**Calculated maximum zone-centre phonon frequency without LO shift, volume per atom and minimum optical phonon frequency for crystals of space group I4/mmm**

For 11 crystals of space group I4/mmm, maximum zone-centre phonon frequency without LO shift, volume per atom and minimum optical phonon frequency were calculated with vdW-DF-C09 using SIESTA 5.4.2. The results are tabulated below.

```
crystal  max. phonon at Γ, no LO shift (cm⁻¹)  volume per atom (Å³)  min. optical phonon at Γ (cm⁻¹)
PdBi2                                  107.69                  24.6                             46.1
PdAs2                                  160.35                  17.8                             16.3
Hf2Cu                                  165.10                  18.0                            127.8
Na4AsBr                                228.72                  28.1                             53.0
PdP2                                   239.09                  15.0                           −229.9
BaAl4                                  350.41                  23.2                             75.4
TaAl3                                  365.77                  15.8                            163.5
Ba2PbO4                                588.52                  17.9                             72.6
Ba2SnO4                                619.26                  16.6                             94.3
Sr2SiO4                                628.28                  12.0                            152.2
Sr2PbO4                                651.97                  16.5                            −57.8
```

There is no evident relation between the minimum optical phonon frequency and the maximum zone-centre phonon frequency without LO shift among the crystals listed. The 3 crystals that contain palladium have a mean minimum optical phonon frequency of −55.8 cm⁻¹, the others one of 85.1 cm⁻¹. The highest minimum optical phonon frequency is found for TaAl3 and the lowest minimum optical phonon frequency for PdP2, at 163.5 cm⁻¹ and −229.9 cm⁻¹. Where the table gives a negative phonon frequency, the frequency is imaginary and the structure is not stable in this form.